## Birefringence, volume per atom and band gap of crystals that contain silver

For 9 crystals that contain silver, the birefringence, volume per atom and band gap were calculated with r2SCAN+D4 using the unnamed code, and the results are collected in the table below. Mean atomic masses are included for reference. They are fixed by the composition and do not come from the calculations.

| crystal | structure | mean atomic mass (u) | birefringence, extraordinary less ordinary index | volume per atom (Å³) | band gap (eV) |
|---|---|---|---|---|---|
| AlAgS2 | P6_3/mmc | 50 | 0.245 | 19.390 | 2.07 |
| AgCl | rock salt | 72 | 0.000 | 20.957 | 1.48 |
| Cu3AgBr4 | P-43m | 77 | 0.000 | 24.018 | 0.84 |
| CuAg3Br4 | P-43m | 88 | 0.000 | 27.812 | 0.91 |
| AlAgSiS4 | I-4 | 42 | -0.015 | 21.718 | 3.35 |
| Zn2GaAgS4 | I-42m | 55 | -0.021 | 20.255 | 2.09 |
| Mg2InAgS4 | I-42m | 50 | -0.032 | 23.344 | 2.25 |
| MgZnGaAgS4 | I-4 | 49 | -0.033 | 21.034 | 2.46 |
| Mg2GaAgS4 | I-42m | 44 | -0.064 | 21.848 | 2.67 |

The birefringence ranges from -0.064 for Mg2GaAgS4 up to 0.245 for AlAgS2. As a rule, though not without exceptions, the crystals with a higher birefringence are those with a smaller band gap. AlAgS2 and Cu3AgBr4 illustrate an exception: the birefringence of AlAgS2 (0.245) is higher than that of Cu3AgBr4 (0.000), but the band gap of AlAgS2 (2.07 eV) is larger than that of Cu3AgBr4 (0.84 eV). Averaged over the 3 crystals that contain magnesium, the birefringence is -0.043. For the remaining crystals the average is 0.035.